## Results for crystals that contain selenium: formation energy and volume per atom

I've put the formation energy and volume per atom of 10 crystals that contain selenium into the table below. The figures come from PET-OMAD-S calculations run in UPET 0.3.1.

| crystal | structure | formation energy (eV/atom) | volume per atom (Å³) |
|---|---|---|---|
| MgPb3Se4 | Pm-3m | -0.638 | 26.81 |
| CdHg2Se3 | Cm | -0.319 | 28.59 |
| Zn3Hg3Te5Se | P3m1 | -0.257 | 30.25 |
| Cd2SeS | P-4m2 | -0.594 | 26.38 |
| PtGeTeSe | P4/mmm | -0.136 | 20.75 |
| ZnPbSe2 | I4/mcm | -0.478 | 22.75 |
| Mg2AlCuSe4 | I-42m | -0.892 | 23.62 |
| KLaSn2Se6 | P4/mmm | -0.713 | 29.06 |
| Hg2SnSe4 | I-4 | -0.262 | 27.64 |
| Cu2HgSiTeSeS2 | Cm | -0.284 | 21.57 |

The volume per atom and the formation energy seem to vary quite independently of each other in these crystals. The 3 crystals that contain tellurium have a mean formation energy of -0.226 eV/atom, compared with -0.557 eV/atom for the rest.